## Table of density of states near the Fermi level and work function for films that contain tin

For 8 films that contain tin we calculated density of states near the Fermi level and work function with r2SCAN, using the unnamed plane-wave code, and collected the results in the table. These calculations start from structures that had already been relaxed with PBEsol.

```
crystal             crystal structure    film  DOS within 0.2 eV of the Fermi level (states/eV per atom)  work function (eV)
CoCu2Au3Sn6(10-10)              P-3m1   3.6 Å                                                       0.56               4.562
MnNi2Sn(110)                  Heusler   4.2 Å                                                       0.70               4.410
NbSn2(010)                       Fddd   9.8 Å                                                       0.62               3.938
Si3GeSn2C4(11-20)                 R3m   5.1 Å                                                       0.28               4.835
WGeSn(100)                       C2/m   8.6 Å                                                       0.52               4.531
AuSn2Sb2(010)                    Aea2  13.1 Å                                                       0.39               4.277
Rh2Sn(010)                       Pnma   4.2 Å                                                       0.93               4.691
SnSb(100)                       I-4m2   5.9 Å                                                       0.45               3.907
```

Rh2Sn(010) tops the table in density of states near the Fermi level with 0.93 states/eV per atom, while Si3GeSn2C4(11-20) comes last with 0.28 states/eV per atom. Sorting the crystals by density of states near the Fermi level leaves the work functions without a clear trend.